Worked example: elastic constant C13, volume per atom, entropy at 298 K and minimum optical phonon frequency of crystals of space group I4/mcm

In this exercise we look at 15 crystals of space group I4/mcm. For each one, the elastic constant C13, volume per atom, entropy at 298 K and minimum optical phonon frequency were calculated with PET-OMAD-S, using UPET.

| crystal | C13 (GPa) | volume per atom (Å³) | entropy at 298 K (J/(K·mol of atoms)) | min. optical phonon at Γ (cm⁻¹) |
|---|---|---|---|---|
| Ni2B | 188 | 8.5 | 20.8 | 150.64 |
| Hf2Si | 81 | 18.2 | 33.6 | 98.45 |
| Mn2B | 208 | 8.5 | 17.2 | 242.70 |
| Ta2Be | 135 | 14.5 | 28.7 | 89.18 |
| KAuF4 | 18 | 17.2 | 32.6 | 51.03 |
| KHF2 | 14 | 13.4 | 26.3 | 85.14 |
| Ta2Co | 146 | 15.1 | 35.9 | 96.07 |
| Hf2Ge | 82 | 18.8 | 37.8 | 80.88 |
| InTlTe2 | 16 | 31.5 | 54.1 | 22.23 |
| CsInSe2 | 6 | 32.2 | 46.3 | 47.72 |
| KInTe2 | 8 | 33.3 | 47.7 | 45.97 |
| KInSe2 | 9 | 27.6 | 43.2 | 62.32 |
| Ti2Fe | 92 | 14.4 | 31.1 | 130.51 |
| Al2Cu | 76 | 14.5 | 29.2 | 133.23 |
| Zr2Fe | 78 | 17.9 | 36.9 | 95.92 |

The highest entropy at 298 K in the table belongs to InTlTe2 (54.1 J/(K·mol of atoms)). The lowest belongs to Mn2B (17.2 J/(K·mol of atoms)). There is a clear tendency here: where the entropy at 298 K is higher, the volume per atom is usually larger too. A departure from this is found for Ti2Fe and Ta2Be. Although the entropy at 298 K of Ti2Fe is higher (31.1 J/(K·mol of atoms) versus 28.7 J/(K·mol of atoms)), its volume per atom is smaller (14.4 Å³ versus 14.5 Å³).